### Screening of films that contain antimony by electron affinity, minimum direct gap and ionisation energy

We ran LDA calculations in GPAW for 9 films that contain antimony. The table gives the resulting electron affinity, minimum direct gap and ionisation energy for each of them. Structural relaxation was done in a separate step with PBEsol, ahead of these calculations.

| crystal | crystal structure | film | electron affinity (eV) | minimum direct gap (eV) | ionisation energy (eV) |
|---|---|---|---|---|---|
| Al2GaSbAs2(11-20) | P3m1 | 8.3 Å | 4.385 | 1.161 | 5.2 |
| Ga2SbAs(110) | – | 9 Å, As at the surface | 4.394 | 0.657 | 4.9 |
| GaBSb2(11-20) | R3m | 8.0 Å | 4.392 | 0.701 | 4.8 |
| GaIn2Sb2As(100) | Imm2 | 8.8 Å | 3.928 | 0.842 | 4.7 |
| AlInSbAs(11-20) | P3m1 | 10.8 Å | 4.192 | 0.857 | 5.0 |
| Al2B3SbN6(11-20) | – | 9 Å, Sb at the surface | 2.153 | 3.160 | 5.2 |
| Bi3SbTe4Se2(010) | Cm | 8.6 Å | 4.303 | 0.530 | 4.7 |
| Al3SbAsP(010) | Cm | 6.1 Å | 5.300 | 0.346 | 5.5 |
| Ga5Sb3AsP(100) | – | 8 Å, P at the surface | 4.211 | 0.760 | 5.0 |

The largest electron affinity belongs to Al3SbAsP(010) and the smallest electron affinity to Al2B3SbN6(11-20), with 5.300 eV and 2.153 eV respectively. Crystals with a larger minimum direct gap mostly have a smaller electron affinity, though the trend is not strict. Not every crystal fits, though. Al2GaSbAs2(11-20) has a minimum direct gap of 1.161 eV against 0.842 eV for GaIn2Sb2As(100), but its electron affinity, at 4.385 eV, is larger than the 3.928 eV of GaIn2Sb2As(100).